Table of band gaps for crystals of three elements

We calculated the band gaps of 14 crystals of three elements with rMGGAC in VASP. The table collects the results. The calculations use structures previously relaxed with r2SCAN. The column of mean atomic mass comes from the formula, not from the calculations.

```
crystal   structure  band gap (eV)  mean atomic mass (u)
Zn4TeSe3      Pm-3m           0.00                 78.25
Al4RuOs      Pmc2_1           0.00                 66.54
Al4FeOs      Pmc2_1           0.00                 59.00
Mg3BN3       P4/mmm           0.83                 17.96
Cd2TeS          R3m           1.09                 96.12
Zn2TeS          R3m           1.36                 72.60
CsZnAs        P-6m2           1.38                 91.07
CuPN2         I-42d           1.97                 30.63
Mg3Cd2O5       Immm           2.16                 37.77
AlAuS2         R-3m           2.27                 72.02
SrPbTe2        R-3m           2.37                137.50
YBiO3         P-3m1           2.59                 69.18
LaBiO3        P-3m1           2.85                 79.18
Mg3Zn2O5       Immm           3.54                 28.37
```

Averaged over the 4 crystals that contain oxygen, the band gap is 2.79 eV. The remaining crystals average 1.13 eV. In this set, the mean atomic mass does not follow the band gap in any clear way.